Calculation of Young's modulus, Debye temperature, minimum optical phonon frequency and elastic constant C12 for crystals of space group P-4m2

Below, 14 crystals of space group P-4m2 are listed together with their Young's modulus, Debye temperature, minimum optical phonon frequency and elastic constant C12, which were obtained from r2SCAN calculations in VASP.

<table>
<tr><th>crystal</th><th>Young's modulus (GPa)</th><th>elastic Debye temperature (K)</th><th>min. optical phonon at Γ (cm⁻¹)</th><th>C12 (GPa)</th></tr>
<tr><td>AlInBi2</td><td>51</td><td>175.2</td><td>34.9</td><td>19.96</td></tr>
<tr><td>CsKCdSe2</td><td>22</td><td>144.0</td><td>48.7</td><td>20.02</td></tr>
<tr><td>In4Sb3P</td><td>63</td><td>219.7</td><td>33.8</td><td>21.92</td></tr>
<tr><td>HgCdTe2</td><td>38</td><td>147.6</td><td>22.8</td><td>22.95</td></tr>
<tr><td>In3AuSb2Te2</td><td>49</td><td>176.0</td><td>17.9</td><td>23.28</td></tr>
<tr><td>In3AgSb2Te2</td><td>47</td><td>180.1</td><td>28.5</td><td>24.02</td></tr>
<tr><td>In3CuP2Te2</td><td>71</td><td>246.9</td><td>50.0</td><td>25.99</td></tr>
<tr><td>In3AgP2Te2</td><td>56</td><td>212.5</td><td>25.9</td><td>26.44</td></tr>
<tr><td>GaAlAs2</td><td>116</td><td>374.9</td><td>89.8</td><td>26.68</td></tr>
<tr><td>AlGaIn2As4</td><td>93</td><td>301.3</td><td>53.8</td><td>26.76</td></tr>
<tr><td>InBAs2</td><td>123</td><td>357.5</td><td>83.8</td><td>30.27</td></tr>
<tr><td>In3AuP2Te2</td><td>59</td><td>206.4</td><td>12.9</td><td>32.50</td></tr>
<tr><td>CdHgS2</td><td>43</td><td>183.2</td><td>31.0</td><td>38.37</td></tr>
<tr><td>Si7C</td><td>190</td><td>711.5</td><td>126.1</td><td>43.93</td></tr>
</table>

A tendency is seen for the Debye temperature to rise with the elastic constant C12: a higher elastic constant C12 mostly goes with a higher Debye temperature. An exception is found in CdHgS2 and In3CuP2Te2: the elastic constant C12 of CdHgS2 is higher (38.37 GPa against 25.99 GPa), yet its Debye temperature is lower (183.2 K against 246.9 K). A deviation of the same kind is observed for In3AgSb2Te2 relative to In4Sb3P. The elastic constant C12 of In3AgSb2Te2 is higher, at 24.02 GPa against 21.92 GPa, but a lower Debye temperature is obtained for it (180.1 K against 219.7 K). The highest elastic constant C12 in the table is found for Si7C (43.93 GPa), the lowest for AlInBi2 (19.96 GPa).